Table of band gaps, calculated with HSE06@PBE in GPAW 26.7.0, covering 10 crystals of two elements. All crystal structures had first been relaxed with PBE+D3(BJ). Mean atomic masses were taken from the formulae and are not outputs of the runs.

| crystal | structure | band gap (eV) | mean atomic mass (u) |
|---|---|---|---|
| WSe2 | R3m | 1.30 | 114 |
| BiS2 | C2/m | 1.58 | 91 |
| NbCl4 | C2/m | 1.88 | 47 |
| CdS | wurtzite | 2.08 | 72 |
| AuI | P4_2/ncm | 2.13 | 162 |
| BiI3 | P-31m | 2.79 | 147 |
| PbI2 | P3m1 | 2.81 | 154 |
| CdI2 | CdI2 type | 3.13 | 122 |
| MgCl2 | fluorite | 4.74 | 32 |
| SF4 | P2_12_12_1 | 6.48 | 22 |

The mean atomic mass does not follow the band gap in any obvious way across these crystals.